# Table of density and formation energy for crystals that contain sulfur

Here we give the density and formation energy of 18 crystals that contain sulfur. The values come from PBEsol calculations in GPAW.

| crystal | density (g/cm³) | formation energy (eV/atom) |
|---|---|---|
| Ni3Pb2S2 (R-3m) | 9.060 | -0.3805 |
| AuS (wurtzite) | 8.784 | 0.1899 |
| Sn5Pb3Te4Se2S2 (P1) | 7.054 | -0.3844 |
| LuS (wurtzite) | 6.868 | -1.3841 |
| PdAsS (P2_13) | 6.790 | -0.4225 |
| Cd3SeS2 (P2/m) | 6.495 | -0.5167 |
| Ba2Ag2CS (P-6m2) | 6.421 | -0.0969 |
| CuSbS2 (R-3m) | 5.707 | -0.1669 |
| Cu3SbS4 (I-42m) | 4.796 | -0.2675 |
| LiNiSe2S2 (P2/m) | 4.587 | -0.4531 |
| ScMn2S3 (Immm) | 4.233 | -0.9727 |
| RbLaZr2S6 (P4/mmm) | 4.129 | -1.6468 |
| AlInS2 (Pmn2_1) | 3.972 | -0.6980 |
| SiGeSn2S8 (Cmm2) | 3.961 | -0.2328 |
| Li3V3SeS5 (Cm) | 3.866 | -1.1368 |
| MgAl2Se2S2 (I4_1md) | 3.503 | -1.0848 |
| Mg2SeS (I-42d) | 2.730 | -1.3149 |
| Na6CS (R-3m) | 1.951 | 0.2420 |

Na6CS has the highest formation energy in the table, 0.2420 eV/atom. RbLaZr2S6 has the lowest, -1.6468 eV/atom. We see no clear link between the density and the formation energy in these data. The density is almost equal for LuS (6.868 g/cm³) and PdAsS (6.790 g/cm³). The formation energy is not: -1.3841 eV/atom for LuS, -0.4225 eV/atom for PdAsS.